### Calculated mean nearest-neighbour distance, band gap and density of crystals that contain lanthanum

The table lists the mean nearest-neighbour distance, band gap and density of 14 crystals that contain lanthanum, which we calculate with PBE+D3(BJ) in the unnamed code.

| crystal | mean nearest-neighbour distance (Å) | band gap (eV) | density (g/cm³) |
|---|---|---|---|
| LiLaTiO4 (P4/nmm) | 2.02 | 2.418 | 5.03 |
| La2I3Cl3 (Amm2) | 3.03 | 1.878 | 5.05 |
| LaTe2 (P6_3/mmc) | 3.19 | 0.000 | 6.03 |
| La3YGe2I4 (Pm) | 3.08 | 0.252 | 5.45 |
| LaIO (P4/nmm) | 2.75 | 3.174 | 6.06 |
| La3YI4O4 (I4mm) | 2.68 | 3.245 | 5.91 |
| LaCeTe6 (Amm2) | 3.16 | 0.000 | 7.11 |
| LaBiS2O (P4/nmm) | 2.52 | 0.878 | 6.32 |
| LaBiSe2O (P4/nmm) | 2.60 | 0.742 | 7.02 |
| LaTe2 (Pmmn) | 3.26 | 0.000 | 7.07 |
| LaYGeI2 (P2/m) | 3.04 | 0.151 | 5.40 |
| LaTe2 (P4/nmm) | 3.26 | 0.000 | 7.07 |
| LaY3I4O4 (I4mm) | 2.62 | 3.409 | 5.64 |
| LaNdTe6 (Amm2) | 3.15 | 0.000 | 7.12 |

The table shows a tendency for the band gap to decrease as the mean nearest-neighbour distance increases. A comparison of LaIO and LaBiS2O runs against this tendency. LaIO has the larger mean nearest-neighbour distance of the two (2.75 Å against 2.52 Å), while its band gap (3.174 eV) is larger than that of LaBiS2O (0.878 eV). The mean nearest-neighbour distance barely separates LaBiSe2O (2.60 Å) from LaY3I4O4 (2.62 Å), while the band gap does: 0.742 eV against 3.409 eV.